For 11 point defects in crystals that contain sulfur, the table gives the distance to the site's neighbours, maximum gap near the Fermi level and change in volume per atom as we calculate them with PBE+D3(BJ), using VASP.

| crystal | crystal structure | defect | mean distance to neighbours (Å) | max. gap near the Fermi level (eV) | change in volume (%) |
|---|---|---|---|---|---|
| BiSb3Te3S3 | R3m | Pb-doped, cell of 30 atoms | 2.95 | 0.72 | 0.4 |
| SbSI | Pnma | Pb-doped, cell of 24 atoms | 2.90 | 1.48 | 0.4 |
| Sb2S3 | R-3m | As-doped, +1.5% biaxial strain in the (0001) plane, cell of 35 atoms | 2.86 | 0.27 | -0.5 |
| PtSnS4 | P2/m | Te-doped, cell of 24 atoms | 2.80 | 0.56 | 2.8 |
| ZrSn4Se2S8 | P3m1 | 8.33% Bi | 2.78 | 0.21 | 0.9 |
| Sn5Se6S4 | P-3m1 | 8.33% P | 2.62 | 0.24 | -1.6 |
| WMoS4 | Pmma | In-doped, cell of 24 atoms | 2.54 | 0.37 | 3.5 |
| Mo2TeSe2S | P3m1 | P-doped, cell of 36 atoms | 2.44 | 0.25 | -1.4 |
| Mo2SeS3 | Pmn2_1 | 8.33% P | 2.42 | 0.44 | -1.3 |
| Ga3InS4 | P3m1 | 16.7% Ge | 2.41 | 0.34 | 1.4 |
| WS2 | P6_3/mmc | V-doped, cell of 24 atoms | 2.35 | 0.72 | -1.1 |

ZrSn4Se2S8 with 8.33% Bi gives the smallest maximum gap near the Fermi level we find in this table, 0.21 eV, while Pb-doped SbSI gives the largest maximum gap near the Fermi level, 1.48 eV. For these crystals, the change in volume per atom tells us little about the maximum gap near the Fermi level: the two show no clear relation.